Elemental crystals compared by density and volume per atom

For 12 elemental crystals we calculated the density and volume per atom with PBE+SOC, using VASP. The results are collected in the table below.

| crystal | structure | density (g/cm³) | volume per atom (Å³) |
|---|---|---|---|
| Sn | diamond | 5.3 | 37.0 |
| Ba | bcc | 3.6 | 62.5 |
| Ga | Pm-3m | 5.7 | 20.2 |
| C | P6_3/mmc | 3.5 | 5.7 |
| Re | fcc | 20.6 | 15.0 |
| In | Pm-3m | 6.4 | 29.6 |
| As | bcc | 6.5 | 19.1 |
| La | P6_3/mmc | 6.2 | 37.2 |
| Cd | Pm-3m | 7.0 | 26.8 |
| Pb | Pm-3m | 9.9 | 34.9 |
| Sn | Pm-3m | 6.7 | 29.5 |
| Sb | R-3m | 6.3 | 32.2 |

The density spans a range from 3.5 g/cm³ for C up to 20.6 g/cm³ for Re. No clear trend links volume per atom to density in this set of crystals. Dividing the mean atomic mass (in u) by the volume per atom (in Å³) and multiplying by 1.6605 gives the density in g/cm³.